### Exercise: density of states near the Fermi level and Fermi velocity across crystals of two elements

The table below lists the calculated density of states near the Fermi level and Fermi velocity of 9 crystals of two elements, obtained with PBE+SOC in FLEUR. All geometries come from an earlier relaxation with PBEsol. Keep in mind that the mean atomic mass follows from the formula alone.

| crystal | structure | DOS within 0.2 eV of the Fermi level (states/eV per atom) | mean Fermi velocity (×10⁵ m/s) | mean atomic mass (u) |
|---|---|---|---|---|
| AgMo3 | Cu3Au type | 0.6 | 6.289 | 98.9 |
| CdCu | Fd-3m | 0.3 | 13.551 | 88.0 |
| Ti3W | P2/m | 1.4 | 2.163 | 81.9 |
| NbRe2 | I4/mmm | 0.8 | 5.979 | 155.1 |
| InAs | rock salt | 0.6 | 8.019 | 94.9 |
| AlRu | WC type | 0.5 | 5.981 | 64.0 |
| NiMo2 | fluorite | 1.3 | 3.587 | 83.5 |
| MgPt | WC type | 0.5 | 7.757 | 109.7 |
| MgCd | Fd-3m | 0.4 | 12.293 | 68.4 |

As a rule, though not without exceptions, a higher density of states near the Fermi level goes with a lower Fermi velocity in this table. Against the tendency, InAs combines a higher density of states near the Fermi level than AlRu (0.6 states/eV per atom against 0.5 states/eV per atom) with a Fermi velocity that is higher (8.019 ×10⁵ m/s against 5.981 ×10⁵ m/s). Reading down the column, CdCu has the highest Fermi velocity, 13.551 ×10⁵ m/s, and Ti3W the lowest, 2.163 ×10⁵ m/s.